Below are 7 crystals that contain nitrogen. Their bulk modulus, maximum zone-centre phonon frequency without LO shift, elastic constant C13 and shear modulus come from calculations with SevenNet-l3i5+D3(BJ), run in SevenNet.

| crystal | bulk modulus (GPa) | max. phonon at Γ, no LO shift (cm⁻¹) | C13 (GPa) | shear modulus (GPa) |
|---|---|---|---|---|
| Sr2NF (R-3m) | 53 | 395.50 | 29.60 | 33.45 |
| Y2GaInN4 (P-42m) | 134 | 606.75 | 120.43 | 33.83 |
| GaIn4BN6 (P3) | 148 | 832.34 | 98.29 | 61.62 |
| Al5GaN6 (R3) | 200 | 733.13 | 106.59 | 112.18 |
| InBN2 (P-4m2) | 205 | 845.06 | 146.96 | 98.63 |
| GaInB2N4 (P-42m) | 211 | 848.81 | 158.15 | 111.77 |
| ZrSi5N8 (R-3m) | 270 | 932.04 | 139.52 | 172.32 |

For most crystals here, the bulk modulus and the elastic constant C13 change in the same direction. A higher bulk modulus usually comes with a higher elastic constant C13. GaIn4BN6 and Y2GaInN4 go against this tendency. GaIn4BN6 has the higher bulk modulus of the two (148 GPa and 134 GPa), but its elastic constant C13 of 98.29 GPa is lower than that of Y2GaInN4, which is 120.43 GPa.